The following table contains calculated values of volume per atom, Debye temperature and Poisson's ratio for 12 crystals of space group Imm2 that contain phosphorus. The calculations were carried out in UPET with PET-OMat-S.

| crystal | volume per atom (Å³) | elastic Debye temperature (K) | Poisson's ratio |
|---|---|---|---|
| NbVP2 | 14.8 | 573.3 | 0.2383 |
| Ga7As2P3N2 | 18.7 | 409.9 | 0.2413 |
| AlGa2As2P | 22.7 | 364.2 | 0.2438 |
| TaNbP2 | 16.0 | 469.9 | 0.2622 |
| Ta2AsP | 16.7 | 390.2 | 0.2661 |
| GaIn2As2P | 26.5 | 273.2 | 0.2663 |
| Al7As2P3N2 | 17.9 | 521.3 | 0.2672 |
| GaIn4P5 | 25.2 | 308.5 | 0.2677 |
| Al5AsP3N | 18.7 | 521.1 | 0.2693 |
| AlIn2SbP2 | 27.5 | 278.6 | 0.2769 |
| ZrMoP2 | 16.4 | 469.3 | 0.2790 |
| TiSnP2N6 | 13.6 | 604.1 | 0.3103 |

A clear link between Poisson's ratio and Debye temperature is not apparent in this set of crystals. The Poisson's ratio ranges from 0.2383 for NbVP2 to 0.3103 for TiSnP2N6. Clearly different values of Debye temperature are obtained for GaIn4P5 (308.5 K) and Al5AsP3N (521.1 K), even though their Poisson's ratio is nearly the same (0.2677 and 0.2693).